Crystals of space group R32 that contain oxygen compared by shear modulus, elastic constant C12, Poisson's ratio and transverse speed of sound

Tabulated are calculated shear modulus, elastic constant C12, Poisson's ratio and transverse speed of sound (MACE-MPA-0, MACE 0.3.16) for 9 crystals of space group R32 that contain oxygen.

| crystal | shear modulus (GPa) | C12 (GPa) | Poisson's ratio | transverse speed of sound (km/s) |
|---|---|---|---|---|
| HfCdO3 | 36.0 | 119 | 0.37 | 2.1 |
| CdSnO3 | 47.3 | 133 | 0.35 | 2.6 |
| LaSc2BO6 | 39.4 | 118 | 0.35 | 2.9 |
| LaCr2BO6 | 49.5 | 146 | 0.35 | 3.1 |
| GaInO3 | 71.9 | 148 | 0.32 | 3.3 |
| NaLiTa2O6 | 85.8 | 56 | 0.25 | 3.5 |
| CrFeO3 | 64.1 | 65 | 0.26 | 3.6 |
| ScCrO3 | 86.2 | 153 | 0.31 | 4.5 |
| AlGaO3 | 116.8 | 166 | 0.28 | 4.8 |

Among these crystals, AlGaO3 shows the highest transverse speed of sound and HfCdO3 the lowest, with 4.8 km/s and 2.1 km/s. A higher transverse speed of sound tends to go with a higher shear modulus. An exception is LaSc2BO6: its transverse speed of sound is higher than that of CdSnO3 (2.9 km/s against 2.6 km/s), yet its shear modulus is lower (39.4 GPa against 47.3 GPa).